# Results for films with (11-20) faces: minimum direct gap and ionisation energy

The table lists 9 films with (11-20) faces with their minimum direct gap and ionisation energy, all calculated with PBEsol in CP2K 2026.2. These values rest on structures relaxed earlier with LDA.

| crystal | crystal structure | film | minimum direct gap (eV) | ionisation energy (eV) |
|---|---|---|---|---|
| Pb3TeSeS(11-20) | P3m1 | 6.4 Å | 0.7 | 4.338 |
| InBP2(11-20) | R3m | 7.2 Å | 0.7 | 5.050 |
| YScAlN3(11-20) | P3m1 | 7.9 Å | 0.9 | 3.166 |
| Al2Ga2As3P(11-20) | R3m | 9.8 Å | 1.2 | 5.088 |
| AlGa4P5(11-20) | R3m | 7.6 Å | 1.5 | 5.494 |
| InGaZnO4(11-20) | R3m | 8.2 Å | 1.6 | 6.036 |
| Al3GaAsP3(11-20) | R3m | 3.9 Å | 2.2 | 5.850 |
| LiNbO3(11-20) | R3c | 10.1 Å | 3.1 | 7.167 |
| Sr2CaF6(11-20) | P-3m1 | 3.9 Å | 6.1 | 7.052 |

Sorting by minimum direct gap roughly sorts by ionisation energy as well, in the same direction. This does not hold for YScAlN3(11-20) against InBP2(11-20). With 0.9 eV its minimum direct gap is larger than the 0.7 eV of InBP2(11-20), but its ionisation energy is lower: 3.166 eV compared with 5.050 eV.